Formation energy and lattice parameter a of crystals of space group P4/nmm that contain fluorine

Here are calculated values for 10 crystals of space group P4/nmm that contain fluorine, covering formation energy and lattice parameter a, obtained with SevenNet-0+D3(BJ) using SevenNet 0.13.0. The mean atomic mass in the table is not a calculated result but follows directly from the formula.

| crystal | formation energy (eV/atom) | a (Å) | mean atomic mass (u) |
|---|---|---|---|
| SrZnNF | -1.6438 | 3.64 | 47 |
| SrZnPF | -1.9249 | 3.99 | 51 |
| SrZnAsF | -1.9224 | 4.06 | 62 |
| SrZnSbF | -1.7991 | 4.27 | 73 |
| LaTeF | -2.7755 | 4.32 | 95 |
| BaSnF4 | -3.1287 | 4.40 | 55 |
| CaPbF4 | -2.9612 | 4.47 | 54 |
| SrPbF4 | -3.0442 | 4.55 | 62 |
| BaIF | -3.1235 | 4.63 | 94 |
| BaPbF4 | -3.0917 | 4.64 | 70 |

As a rough rule in this table, the formation energy is lower for crystals whose lattice parameter a is larger, although not every pair follows it. This does not hold for SrZnSbF and SrZnPF: the lattice parameter a of SrZnSbF is larger (4.27 Å compared with 3.99 Å), but its formation energy is higher, -1.7991 eV/atom against -1.9249 eV/atom.

The same happens with SrPbF4 and BaSnF4, where SrPbF4 has a larger lattice parameter a of 4.55 Å against 4.40 Å for BaSnF4 and still ends up with a higher formation energy, -3.0442 eV/atom as opposed to -3.1287 eV/atom. Averaged over the 4 entries that contain zinc, the lattice parameter a is 3.99 Å, while the remaining crystals average 4.50 Å.